**Point defects in crystals that contain germanium, calculated distance to the site's neighbours and maximum gap near the Fermi level**

Calculations with r2SCAN in the unnamed code gave the distance to the site's neighbours and maximum gap near the Fermi level shown here. The set covers 7 point defects in crystals that contain germanium.

| crystal | crystal structure | defect | mean distance to neighbours (Å) | max. gap near the Fermi level (eV) |
|---|---|---|---|---|
| SiGe3O8 | C2/m | Ga-doped, cell of 48 atoms | 1.938 | 3.131 |
| Mg2GeO4 | spinel | S-doped, cell of 56 atoms | 2.094 | 2.940 |
| GeO2 | rutile | 25% Pb | 2.100 | 1.205 |
| CdGeP2 | I-42d | As-doped, cell of 32 atoms | 2.416 | 0.736 |
| Cu2GeSe2S | Cmc2_1 | P-doped, cell of 36 atoms | 2.266 | 0.263 |
| Ge | diamond | Rh-doped, cell of 32 atoms | 2.377 | 0.202 |
| SiGe3 | P2/m | P-doped, cell of 32 atoms | 2.387 | 0.201 |

In most cases, where the distance to the site's neighbours is larger, the maximum gap near the Fermi level is smaller. The trend fails for As-doped CdGeP2 against Rh-doped Ge. Distance to the site's neighbours: 2.416 Å and 2.377 Å. Maximum gap near the Fermi level: 0.736 eV and 0.202 eV. The maximum gap near the Fermi level of As-doped CdGeP2 is larger despite the larger distance to the site's neighbours.

The 3 crystals that contain oxygen have a mean maximum gap near the Fermi level of 2.425 eV. The rest average 0.351 eV. Distance to the site's neighbours: 2.094 Å for S-doped Mg2GeO4, 2.100 Å for GeO2 with 25% Pb. Maximum gap near the Fermi level: 2.940 eV and 1.205 eV. Close in the first, clearly apart in the second.